Listed are 12 films that contain nitrogen with their mean nearest-neighbour distance and minimum direct gap, all computed at the PBEsol level in the unnamed plane-wave code.

```
crystal,crystal structure,film,mean nearest-neighbour distance (Å),minimum direct gap (eV)
MgGeN2(11-20),P3m1,12.8 Å,1.86,0.7
GaAlN2(100),P-4m2,11.0 Å,1.88,2.2
AlGa3In2N6(10-10),P31m,9.9 Å,1.93,1.2
NaPN2(110),I-42d,7.0 Å,1.79,3.0
SrN6(010),Fddd,14.4 Å,1.38,3.5
Al2In2PN3(010),Cm,8.8 Å,1.98,0.9
GaIn5N6(10-10),P31m,10.4 Å,2.04,0.5
Ga5AsP3N(100),Imm2,7.5 Å,2.22,0.4
YScN2(010),C2/m,6.6 Å,2.12,1.1
GaN(110),zinc blende,6.4 Å,1.89,1.8
Sc4AlN5(010),Immm,4.4 Å,2.09,0.7
ScAlN2(110),P4/mmm,10.7 Å,2.08,1.2
```

Where the minimum direct gap is larger, the mean nearest-neighbour distance is mostly smaller. The tendency fails for ScAlN2(110) compared with MgGeN2(11-20): minimum direct gap 1.2 eV against 0.7 eV, yet mean nearest-neighbour distance 2.08 Å against 1.86 Å, so its mean nearest-neighbour distance is larger despite its larger minimum direct gap. The same reversal holds for YScN2(010) relative to GaIn5N6(10-10): a larger minimum direct gap (1.1 eV against 0.5 eV) together with a larger mean nearest-neighbour distance (2.12 Å against 2.04 Å). Ga5AsP3N(100) has the largest mean nearest-neighbour distance in the table (2.22 Å), SrN6(010) the smallest mean nearest-neighbour distance (1.38 Å).